The following table gives the minimum direct gap and ionisation energy for 8 films that contain chlorine. The values are results of PBE+D3(BJ) calculations run in SIESTA.

| crystal | crystal structure | film | minimum direct gap (eV) | ionisation energy (eV) |
|---|---|---|---|---|
| LiCl(001) | rock salt | 12.7 Å | 6.541 | 6.964 |
| Rb2KCl3(110) | – | 8 Å, Rb at the surface | 4.692 | 5.015 |
| K3BrCl2(001) | Immm | 20.7 Å | 4.548 | 5.225 |
| KCl(110) | – | 8 Å, K at the surface | 4.542 | 5.280 |
| RbLaCl4(11-20) | R-3m | 5.1 Å | 4.277 | 6.739 |
| KNa2Cl3(110) | – | 8 Å, Na at the surface | 3.507 | 5.845 |
| CsGeBr2Cl(010) | Cm | 12.0 Å | 2.199 | 5.757 |
| Ag2BrCl(11-20) | R-3m | 3.9 Å | 1.895 | 6.088 |

Of all crystals listed, LiCl(001) shows the largest minimum direct gap (6.541 eV). At the other end of the range stands Ag2BrCl(11-20), with 1.895 eV. Within this set, the minimum direct gap shows no evident dependence on the ionisation energy.